**The surface energy, ionisation energy and band gap of films with (010) faces**

Using VASP 6.6.1 with r2SCAN, the surface energy, ionisation energy and band gap were computed for 17 films with (010) faces. The table below summarises the results.

| crystal | crystal structure | film | surface energy (J/m²) | ionisation energy (eV) | band gap (eV) |
|---|---|---|---|---|---|
| CdSb(010) | Pbca | 4.1 Å | 0.335 | 4.647 | 1.127 |
| Tl3AsSe2S(010) | Cm | 9.6 Å | 0.235 | 4.836 | 1.605 |
| AlIn4Sb5(010) | Cm | 9.1 Å | 0.462 | 4.859 | 1.063 |
| RuPSe(010) | P2_1/c | 5.9 Å | 1.227 | 5.063 | 0.345 |
| In3SbAsP(010) | Cm | 8.9 Å | 0.524 | 5.107 | 1.280 |
| MgCd3O4(010) | Amm2 | 8.6 Å | 0.909 | 5.419 | 1.050 |
| Ba2TaBiO6(010) | C2/m | 6.1 Å | 0.550 | 5.491 | 3.414 |
| Na3PN2O6(010) | Imm2 | 15.7 Å | 0.256 | 5.564 | 2.721 |
| AlGaIn2P4(010) | Cm | 10.1 Å | 0.815 | 5.598 | 1.399 |
| MgCd4Te4S(010) | Cm | 6.9 Å | 0.329 | 5.707 | 2.121 |
| Al2Ga2AsP3(010) | Cm | 3.9 Å | 0.732 | 5.976 | 2.327 |
| MgZn2O3(010) | Imm2 | 4.8 Å | 1.215 | 6.012 | 2.303 |
| CsBaI3(010) | Pnma | 10.5 Å | 0.198 | 6.058 | 4.182 |
| Sc2HfGeO7(010) | Cm | 8.8 Å | 1.290 | 7.005 | 4.453 |
| LaTaO4(010) | P2/c | 11.3 Å | 0.705 | 7.036 | 4.410 |
| SnSiO4(010) | P2_12_12 | 7.4 Å | 1.184 | 7.302 | 2.252 |
| TiO2(010) | Pbcn | 5.6 Å | 1.094 | 7.678 | 3.099 |

The highest ionisation energy in the table was that of TiO2(010) (7.678 eV), and the lowest was that of CdSb(010) (4.647 eV). Crystals with a higher ionisation energy tended to have a larger band gap as well. Compared with Ba2TaBiO6(010), SnSiO4(010) had a higher ionisation energy, 7.302 eV against 5.491 eV, and yet a smaller band gap, 2.252 eV against 3.414 eV, contrary to the tendency. MgCd3O4(010) and Tl3AsSe2S(010) formed another exception. Even though MgCd3O4(010) showed a higher ionisation energy than Tl3AsSe2S(010) (5.419 eV and 4.836 eV), the band gap calculated for MgCd3O4(010), 1.050 eV, was smaller than the 1.605 eV calculated for Tl3AsSe2S(010). For the 3 crystals in the table that contain antimony, the ionisation energy averaged 4.871 eV. The remaining crystals averaged 6.053 eV.